**Crystals that contain magnesium: Debye temperature, elastic constant C13 and volume per atom**

The table covers 12 crystals that contain magnesium. Its columns give the Debye temperature, elastic constant C13 and volume per atom, as calculated with MACE-MPA-0 in MACE 0.3.16.

| crystal | structure | elastic Debye temperature (K) | C13 (GPa) | volume per atom (Å³) |
|---|---|---|---|---|
| Mg2SeS | R-3m | 445.7 | 37.4 | 19.24 |
| Mg2AlCuTe4 | I-42m | 202.1 | 37.8 | 31.30 |
| MgZn2CdTe4 | P-4m2 | 182.7 | 33.5 | 32.68 |
| Mg3Si2GeAs6 | P31m | 218.9 | 29.3 | 25.72 |
| Mg2ZnHgO4 | P4/mmm | 390.2 | 115.7 | 11.52 |
| Mg6TeSe3S2 | P3m1 | 264.4 | 32.0 | 26.94 |
| MgSnSe2 | P4/mmm | 237.8 | 30.2 | 24.70 |
| MgGa4CdO8 | R3m | 466.5 | 99.7 | 11.32 |
| Mg4ZnO5 | I4/mmm | 762.0 | 102.4 | 9.77 |
| La2MgSiO6 | R-3 | 554.1 | 96.7 | 11.31 |
| Mg2PCl | R3m | 244.2 | 13.6 | 25.40 |
| MgAl | R-3m | 410.4 | 37.8 | 19.55 |

The elastic constant C13 and the volume per atom tend to move in opposite directions. A higher elastic constant C13 usually goes with a smaller volume per atom. Compare Mg2AlCuTe4 and MgSnSe2. The elastic constant C13 is 37.8 GPa for Mg2AlCuTe4 and 30.2 GPa for MgSnSe2. The volume per atom is 31.30 Å³ for Mg2AlCuTe4 and 24.70 Å³ for MgSnSe2. So Mg2AlCuTe4 has the higher elastic constant C13 but the larger volume per atom. MgZn2CdTe4 and Mg2PCl likewise depart from the pattern. Although MgZn2CdTe4 has a higher elastic constant C13 (33.5 GPa versus 13.6 GPa), its volume per atom is larger (32.68 Å³ versus 25.40 Å³). The 4 crystals that contain oxygen have a mean elastic constant C13 of 103.6 GPa. The others have a mean of 31.4 GPa. Of the crystals in the table, Mg2ZnHgO4 has the highest elastic constant C13, at 115.7 GPa. Mg2PCl has the lowest, at 13.6 GPa. Mg2SeS and Mg2AlCuTe4 show how the volume per atom can differ at a similar elastic constant C13. The elastic constant C13 is 37.4 GPa and 37.8 GPa. The volume per atom is 19.24 Å³ and 31.30 Å³.